### Calculated volume per atom and density of crystals that contain gold

Calculations with PET-MAD-S 1.6, carried out in UPET 0.3.1, provide the volume per atom and density of the 11 crystals that contain gold listed below. The values of mean atomic mass were taken from the formulas and are not outputs of the calculations.

| crystal | structure | volume per atom (Å³) | mean atomic mass (u) | density (g/cm³) |
|---|---|---|---|---|
| AuSn | NiAs type | 23.0 | 157.84 | 11.42 |
| Cu5Au | P2/m | 12.7 | 85.78 | 11.23 |
| AuSn | rock salt | 23.5 | 157.84 | 11.16 |
| LiAu | P2/m | 15.7 | 101.95 | 10.80 |
| InAg7Au2Sn2 | Amm2 | 19.3 | 125.11 | 10.75 |
| In3Au3Bi2N2 | P4mm | 21.4 | 138.13 | 10.72 |
| In4CuAu | I422 | 20.9 | 119.97 | 9.52 |
| LiAuO | Fddd | 12.9 | 73.30 | 9.47 |
| Cu3AuSn4 | C2 | 19.8 | 107.81 | 9.05 |
| AlGaAu6F12 | R-3m | 14.0 | 75.33 | 8.94 |
| GaAuTe2 | P3m1 | 30.9 | 130.47 | 7.02 |

As a rule, though not without exceptions, the crystals with the higher mean atomic mass are also those with the larger volume per atom. One exception is AuSn (NiAs type), compared with GaAuTe2. Although the mean atomic mass of AuSn (NiAs type) is higher (157.84 u against 130.47 u), its volume per atom (23.0 Å³) is smaller than that of GaAuTe2 (30.9 Å³).